**The net spin moments per atom of crystals that contain cobalt, calculated**

The table gives net spin moments per atom for 8 crystals that contain cobalt, calculated with HSE06 in the unnamed plane-wave code. Crystal structures were relaxed with PBEsol before these calculations. Mean atomic mass is taken from the formula rather than calculated.

| crystal | mean atomic mass (u) | net moment per atom (μB) |
|---|---|---|
| Co3Ni4Pt (P2/m) | 75.83 | 1.2 |
| CoNiPd2Pt2 (P2_1/m) | 120.10 | 0.8 |
| MgCoO2 (Pmn2_1) | 28.81 | 0.8 |
| MgCoO2 (R-3m) | 28.81 | 0.8 |
| Cs2CoSe2 (Ibam) | 96.54 | 0.6 |
| TiCoO3 (R-3) | 30.96 | 0.6 |
| CoO (P4_2/mmc) | 37.47 | 0.2 |
| CoO (R-3m) | 37.47 | 0.0 |

- At the top of the range in net spin moment per atom stands Co3Ni4Pt, with 1.2 μB. At the bottom stands CoO (R-3m), with 0.0 μB.
- The net spin moment per atom and the mean atomic mass show no obvious connection here.
- Taking the 5 crystals that contain oxygen, the net spin moment per atom averages 0.5 μB, against 0.9 μB for the remainder.